Using the unnamed code with PBE, we computed the shear modulus, density, Poisson's ratio and mean nearest-neighbour distance of 7 crystals that contain zinc, and the table reports the results.

| crystal | shear modulus (GPa) | density (g/cm³) | Poisson's ratio | mean nearest-neighbour distance (Å) |
|---|---|---|---|---|
| La4Mg3Zn (Im-3m) | 22 | 4.809 | 0.2515 | 3.39 |
| La4MgZn3 (Im-3m) | 23 | 5.822 | 0.2672 | 3.30 |
| MgZnS2 (P4/mmm) | 48 | 3.696 | 0.2478 | 2.58 |
| Sc3Zn2GaO8 (R-3m) | 71 | 4.644 | 0.2956 | 2.04 |
| ZnHgO2 (P3m1) | 20 | 8.284 | 0.4000 | 2.04 |
| MgZn3Cd2O6 (C2) | 32 | 5.482 | 0.3708 | 2.03 |
| ZnAlTlO4 (R3m) | 50 | 7.016 | 0.3481 | 1.98 |

Among these crystals, ZnHgO2 has the highest Poisson's ratio, 0.4000, and MgZnS2 the lowest, 0.2478. Crystals with a higher Poisson's ratio tend to have a higher density as well, although the trend is not strict. Compared with La4Mg3Zn, Sc3Zn2GaO8 has a higher Poisson's ratio (0.2956 versus 0.2515) but a density that is lower (4.644 g/cm³ versus 4.809 g/cm³), contrary to the general tendency.

It is known that PBE usually gives slightly too large volumes and, as a result, slightly too low densities. It should be kept in mind that these calculations do not establish whether every crystal listed can be made. Some exist only on paper.